The table below has 9 films that contain nickel in it. The columns are density of states near the Fermi level and mean nearest-neighbour distance. None of it is measured. It all comes from PBEsol runs in VASP 6.6.1.

```
crystal           crystal structure                     film  DOS within 0.2 eV of the Fermi level (states/eV per atom)  mean nearest-neighbour distance (Å)
NiB(001)                          –    9 Å, B at the surface                                                       0.29                                1.927
NiPdSi2(010)                   Pmmn                    9.9 Å                                                       0.37                                2.352
Ni2SiGe(001)                   P2_1                    4.6 Å                                                       0.42                                2.331
NiSbS(001)                    P2_13                    8.8 Å                                                       0.45                                2.332
Al5Ni(100)                     C2/m                    6.7 Å                                                       0.48                                2.644
NiCuSb2(10-10)                P-3m1                    7.0 Å                                                       0.56                                2.499
Ti3TaAl6Ni2(100)               P2/m                   13.5 Å                                                       0.78                                2.545
NiMo(101)                         –  11 Å, Ni at the surface                                                       1.00                                2.560
HfTiNi2(001)                      –   8 Å, Ti at the surface                                                       1.09                                2.447
```

Now compare the density of states near the Fermi level with the mean nearest-neighbour distance. A higher density of states near the Fermi level mostly comes with a larger mean nearest-neighbour distance. The trend isn't perfect. Compare HfTiNi2(001) with Al5Ni(100). Density of states near the Fermi level: 1.09 states/eV per atom and 0.48 states/eV per atom. Mean nearest-neighbour distance: 2.447 Å and 2.644 Å. So HfTiNi2(001) has the higher density of states near the Fermi level, but its mean nearest-neighbour distance is smaller.